Calculated electronic permittivity, birefringence, volume per atom and transverse speed of sound for crystals that contain oxygen

I calculated the electronic permittivity, birefringence, volume per atom and transverse speed of sound for 10 crystals that contain oxygen with PBEsol, using VASP, and put the results in the table below.

| crystal | structure | electronic relative permittivity | birefringence, extraordinary less ordinary index | volume per atom (Å³) | transverse speed of sound (km/s) |
|---|---|---|---|---|---|
| Al6MoO12 | R-3 | 4.73 | −0.04 | 9.06 | 5.222 |
| LuAlGa2O6 | R3 | 4.12 | −0.03 | 10.25 | 3.467 |
| Li2TaSbO6 | R3 | 4.63 | 0.05 | 10.44 | 3.997 |
| Ba2AlSbO6 | Fm-3m | 4.54 | 0.00 | 12.55 | 3.878 |
| Mg3CdO4 | P-43m | 3.65 | 0.00 | 12.90 | 3.042 |
| SiO2 | P3_221 | 2.48 | 0.01 | 12.90 | 3.916 |
| BaWO4 | I4_1/a | 3.57 | 0.00 | 16.45 | 1.975 |
| TiO2 | P6_222 | 3.66 | 0.04 | 19.71 | 2.423 |
| CsNO3 | R3m | 2.26 | −0.19 | 20.45 | 1.235 |
| Ba4SeO3 | Pm-3m | 4.86 | 0.00 | 25.20 | 2.404 |

The volume per atom and the transverse speed of sound tend to move in opposite directions here. Where the volume per atom is larger, the transverse speed of sound is usually lower. SiO2 doesn't fit that tendency. Its volume per atom is larger than that of LuAlGa2O6 (12.90 Å³ against 10.25 Å³), yet its transverse speed of sound is higher (3.916 km/s against 3.467 km/s). Of all the crystals listed, Al6MoO12 has the highest transverse speed of sound and CsNO3 the lowest transverse speed of sound: 5.222 km/s and 1.235 km/s, respectively. Split the table by whether the crystals contain aluminium: the 3 that do average 4.189 km/s in transverse speed of sound, the others 2.713 km/s.